Here we compare 17 crystals of space group P3m1 in terms of their elastic constant C13 and elastic constant C12. The values were computed with SevenNet-0, using SevenNet.

```
crystal	C13 (GPa)	C12 (GPa)
Fe2NiPt	177	233.13
TaSiC2	153	150.41
ScAlB2N4	133	173.13
Co3NiSiGe	123	209.44
Al3CoNiRh	121	138.12
AlCuPt	110	147.09
Si5SnC6	106	116.92
AlCoAg	84	121.61
Co3Cu4Pt	83	171.60
AlIn3C2O2	83	137.92
MgHg7O8	77	68.31
Mg4HfGeO8	61	76.30
Al6SbN5	56	114.52
ZnCd2HgS4	38	45.93
In2AsP	33	38.13
AlGaInSb3	31	32.21
RbLiSO	17	33.27
```

On the whole, the elastic constant C13 is higher in crystals whose elastic constant C12 is higher, although not in every case. Compare Co3Cu4Pt with Al3CoNiRh. Although Co3Cu4Pt has the higher elastic constant C12 (171.60 GPa versus 138.12 GPa), its elastic constant C13 of 83 GPa is lower than that of Al3CoNiRh, which is 121 GPa. Of the crystals in the table, Fe2NiPt has the highest elastic constant C13, at 177 GPa, and RbLiSO the lowest, at 17 GPa.